### Table: minimum direct gap, density and mean nearest-neighbour distance for crystals that contain lithium

Here we collect 16 crystals that contain lithium and their minimum direct gap, density and mean nearest-neighbour distance. Every value was calculated with LDA, using VASP 6.6.1.

```
crystal        structure  minimum direct gap (eV)  density (g/cm³)  mean nearest-neighbour distance (Å)
LiTaO3               R3c                      3.8              7.7                                1.932
Li2NbBiO6            R-3                      1.9              6.3                                1.940
Li2TaNbO6            R-3                      3.0              6.2                                1.956
LiInO2          I4_1/amd                      2.8              6.1                                2.152
LiAgF2          I4_1/amd                      1.5              5.6                                1.958
Li2MoSnO6            R-3                      2.8              5.3                                1.919
Sr2LiLaTi4O12     I4/mmm                      1.9              5.2                                2.075
Li4WO4            I4/mmm                      0.6              5.0                                1.902
Cs2LiSbI6          Fm-3m                      2.1              4.9                                3.102
KLiNb2O6              R3                      2.7              4.5                                1.992
LiSbSe2             P3m1                      0.3              4.4                                2.616
LiPSe2                Cm                      0.2              4.4                                2.349
Li2BiCl5            I4/m                      2.1              3.7                                2.393
Li3Sb           P6_3/mmc                      1.9              3.2                                2.647
Li6ZnCl8           Fm-3m                      4.3              2.6                                2.454
Li2As2C           I4/mmm                      0.7              2.3                                2.105
```

On the whole, the density and the mean nearest-neighbour distance move in opposite directions: a higher density tends to come with a smaller mean nearest-neighbour distance. Cs2LiSbI6 and Li2As2C go the other way. Although the density of Cs2LiSbI6 (4.9 g/cm³) is higher than that of Li2As2C (2.3 g/cm³), the mean nearest-neighbour distance of Cs2LiSbI6 (3.102 Å) is larger than that of Li2As2C (2.105 Å).